# The lattice parameter b and bulk modulus of crystals of space group Immm as calculated

This table holds calculated lattice parameter b and bulk modulus for 6 crystals of space group Immm. I ran the calculations in tblite at the GFN1-xTB level.

\begin{tabular}{lrr}
\hline
crystal & b (Å) & bulk modulus (GPa) \\
\hline
TiV2C3 & 4.1203 & 239 \\
Ti2VC3 & 4.1544 & 260 \\
Cu3BrCl2 & 5.2122 & 78 \\
Hf2Ti5N7 & 4.2155 & 215 \\
Ti3CN2 & 4.2194 & 247 \\
Ag3BrCl2 & 5.6649 & 59 \\
\hline
\end{tabular}

Of the crystals listed, Ti2VC3 has the highest bulk modulus (260 GPa) and Ag3BrCl2 the lowest bulk modulus (59 GPa). Where the bulk modulus is higher, the lattice parameter b tends to be smaller. One deviation concerns Ti2VC3 and TiV2C3: with 260 GPa against 239 GPa, Ti2VC3 has the higher bulk modulus, yet its lattice parameter b, 4.1544 Å, is larger than the 4.1203 Å of TiV2C3. Separating out the 3 crystals that contain carbon gives a mean bulk modulus of 249 GPa for them and 117 GPa for the rest.